A table of maximum shift of a host atom and outward shift of the neighbours for point defects in crystals that contain aluminium

The table below lists the maximum shift of a host atom and outward shift of the neighbours of 11 point defects in crystals that contain aluminium, all calculated with PET-OMAD-S in UPET.

| crystal | crystal structure | defect | max. shift of a host atom (Å) | mean outward shift of neighbours (Å) |
|---|---|---|---|---|
| AlGa2InO6 | R3 | Ga-on-Al antisite, cell of 40 atoms | 0.06 | 0.051 |
| AlGa2As3 | Imm2 | Ga-on-Al antisite, cell of 30 atoms | 0.00 | −0.002 |
| AlGaAu | I-4m2 | Al-on-Ga antisite, +4.5% biaxial strain in the (001) plane, cell of 24 atoms | 0.03 | −0.014 |
| V2AlC | P6_3/mmc | V vacancy, cell of 31 atoms | 0.06 | −0.014 |
| Al2CuPt | P4/mmm | Cu-on-Pt antisite, cell of 32 atoms | 0.05 | −0.015 |
| Al4CuPt | I422 | Cu-on-Al antisite, cell of 24 atoms | 0.19 | −0.027 |
| Al2Mo | P4/mmm | Mo vacancy, cell of 35 atoms | 0.05 | −0.033 |
| AlGaIn2O6 | R3 | Al-on-Ga antisite, cell of 40 atoms | 0.06 | −0.051 |
| Al2Ga | C2/m | Ga vacancy, cell of 35 atoms | 0.13 | −0.066 |
| AlGaAsN | P3m1 | As-on-Al antisite (1-fold site), cell of 32 atoms | 0.24 | −0.090 |
| AlGaIn4N6 | P3m1 | N vacancy (site 2 of 6), cell of 35 atoms | 0.14 | −0.103 |

At one end of the range lies the As-on-Al antisite in AlGaAsN, with a maximum shift of a host atom of 0.24 Å. At the other lies the Ga-on-Al antisite in AlGa2As3, with 0.00 Å. A tendency can be seen for the maximum shift of a host atom to be smaller in crystals whose outward shift of the neighbours is larger. For the Ga-on-Al antisite in AlGa2InO6 and the Al-on-Ga antisite in AlGaAu the tendency does not hold. With 0.051 Å, the outward shift of the neighbours of the Ga-on-Al antisite in AlGa2InO6 is larger than the −0.014 Å of the Al-on-Ga antisite in AlGaAu, yet its maximum shift of a host atom, 0.06 Å, is larger than 0.03 Å.